**The density, density of states near the Fermi level and mean nearest-neighbour distance of crystals with the fluorite structure from calculation**

The table lists the calculated density, density of states near the Fermi level and mean nearest-neighbour distance of 11 crystals with the fluorite structure, obtained with r2SCAN+rVV10 in VASP. The mean atomic mass is not computed but derived from the chemical formula.

| crystal | density (g/cm³) | mean atomic mass (u) | DOS within 0.2 eV of the Fermi level (states/eV per atom) | mean nearest-neighbour distance (Å) |
|---|---|---|---|---|
| PtW2 | 17.0 | 187.59 | 1.187 | 2.6158 |
| TaSi2 | 7.2 | 79.04 | 0.623 | 2.6030 |
| NiW2 | 15.1 | 142.12 | 1.194 | 2.4805 |
| CrSi2 | 3.9 | 36.06 | 0.383 | 2.4581 |
| RuSi2 | 5.8 | 52.41 | 0.683 | 2.4411 |
| NiSi2 | 4.9 | 38.29 | 0.271 | 2.3265 |
| CoSi2 | 5.1 | 38.37 | 0.320 | 2.2978 |
| CuN2 | 5.7 | 30.52 | 0.308 | 2.0511 |
| VO2 | 5.3 | 27.65 | 0.602 | 2.0401 |
| NiO2 | 6.0 | 30.23 | 0.758 | 2.0134 |
| CO2 | 3.3 | 14.67 | 0.629 | 1.9263 |

In general, the mean nearest-neighbour distance is larger for crystals whose mean atomic mass is higher. One exception is CoSi2, whose mean atomic mass (38.37 u) is higher than that of CrSi2 (36.06 u) while its mean nearest-neighbour distance (2.2978 Å) is smaller than that of CrSi2 (2.4581 Å).